We calculate minimum direct gaps for 12 crystals that contain tungsten with r2SCAN, using the unnamed code, and list them below. All structures were relaxed with PBEsol before these calculations. The calculations do not produce the mean atomic mass. The formula determines it.

| crystal | structure | mean atomic mass (u) | minimum direct gap (eV) |
|---|---|---|---|
| Na6WSiO8 | P2 | 29.9 | 3.4 |
| Na6WGeO8 | P2 | 32.7 | 3.5 |
| Na6WSnO8 | P2 | 35.5 | 3.1 |
| Na6WPbO8 | P2 | 41.1 | 2.3 |
| WSiO5 | Pm | 41.7 | 3.0 |
| WMoO6 | P2_1 | 47.0 | 1.7 |
| WMoO6 | P4/mmm | 47.0 | 0.6 |
| WSnO5 | Pm | 54.6 | 1.4 |
| WSnO5 | Amm2 | 54.6 | 0.8 |
| RuWO4 | P-42_1m | 58.2 | 0.2 |
| HfWO5 | Amm2 | 63.2 | 0.4 |
| WPbS4 | I4_1/a | 86.5 | 1.2 |

Of all entries, Na6WGeO8 has the largest minimum direct gap, 3.5 eV, and RuWO4 the smallest, 0.2 eV. Crystals with a larger minimum direct gap tend to have a lower mean atomic mass. Compare WSnO5 (Pm) with WMoO6 (P4/mmm): the minimum direct gap of WSnO5 (Pm) is larger at 1.4 eV (against 0.6 eV), but its mean atomic mass of 54.6 u is higher than the 47.0 u of WMoO6 (P4/mmm). Down one group, the minimum direct gap shows no steady trend: Na6WSiO8 3.4 eV, Na6WGeO8 3.5 eV, Na6WSnO8 3.1 eV, Na6WPbO8 2.3 eV. The mean minimum direct gap is 3.1 eV for the 4 crystals that contain sodium and 1.2 eV for all others.